The table lists mean nearest-neighbour distance, formation energy and density for 11 crystals that contain silicon, calculated at the r2SCAN level with VASP.

| crystal | structure | mean nearest-neighbour distance (Å) | formation energy (eV/atom) | density (g/cm³) |
|---|---|---|---|---|
| Ta3Pd8Si | P-6m2 | 2.61 | −0.278 | 12.67 |
| NiIrSi2 | Pmn2_1 | 2.35 | −0.640 | 9.60 |
| W2Mo4Si3 | C2 | 2.42 | 0.377 | 8.74 |
| CoPd2PtSi4 | Pm | 2.36 | −0.545 | 8.58 |
| NbCo6Si2Ge4 | P-6m2 | 2.39 | −0.236 | 8.27 |
| HfSiSn2O8 | Immm | 1.91 | −2.540 | 7.12 |
| Zr8SiCN6 | C2/m | 2.31 | −1.466 | 6.75 |
| Zr3Si2 | P4/mbm | 2.65 | −0.933 | 5.85 |
| WSiGeO6 | P2 | 1.69 | −2.064 | 4.41 |
| Si8GeSn3 | C2 | 2.44 | 0.122 | 3.83 |
| TiSiO4 | P321 | 1.69 | −3.115 | 2.10 |

Formation energy and mean nearest-neighbour distance tend to increase together across the table. Counter to this, the mean nearest-neighbour distance of NbCo6Si2Ge4 (2.39 Å) is smaller than that of Zr3Si2 (2.65 Å), although NbCo6Si2Ge4 has the higher formation energy (−0.236 eV/atom against −0.933 eV/atom). Extremes of formation energy: W2Mo4Si3 at 0.377 eV/atom and TiSiO4 at −3.115 eV/atom. A mean formation energy of −2.573 eV/atom holds for the 3 crystals that contain oxygen, compared with −0.450 eV/atom for the others.